Calculated mean nearest-neighbour distance, density and formation energy of crystals of space group P3m1

For 10 crystals of space group P3m1 we calculated the mean nearest-neighbour distance, density and formation energy with BLYP+D3, using SIESTA 5.4.2, and collected the results in the table below. No calculation went into the mean atomic mass. It is derived from the formula of each crystal.

```
crystal   mean nearest-neighbour distance (Å)  density (g/cm³)  mean atomic mass (u)  formation energy (eV/atom)
Ca2I3Br                                 3.089             3.85                  90.1                     -2.2893
Al2InBi3                                2.828             6.12                 132.6                     -0.1493
GaInSb2                                 2.767             5.24                 107.0                     -0.2201
Al2InSb3                                2.736             4.52                  89.0                     -0.3522
Al3Sb2As                                2.613             3.88                  66.6                     -0.5031
GaInAs2                                 2.560             5.12                  83.6                     -0.3697
MgHg5S6                                 2.545             6.54                 101.6                     -0.6038
GaInP2                                  2.463             4.22                  61.6                     -0.3792
MgZn5S6                                 2.364             3.66                  45.3                     -1.1612
GaInN2                                  2.031             6.22                  53.1                     -0.3446
```

Ca2I3Br has the largest mean nearest-neighbour distance in the table, at 3.089 Å. The smallest mean nearest-neighbour distance belongs to GaInN2, at 2.031 Å. Across the table, a higher mean atomic mass tends to go with a larger mean nearest-neighbour distance.

GaInSb2 and Ca2I3Br go against this tendency. GaInSb2 has the higher mean atomic mass of the two (107.0 u against 90.1 u), yet its mean nearest-neighbour distance (2.767 Å) is smaller than that of Ca2I3Br (3.089 Å). MgHg5S6 and Al2InSb3 also go against the tendency. The mean atomic mass of MgHg5S6 is 101.6 u and that of Al2InSb3 is 89.0 u, while their mean nearest-neighbour distances are 2.545 Å and 2.736 Å, so the mean nearest-neighbour distance of MgHg5S6 is smaller.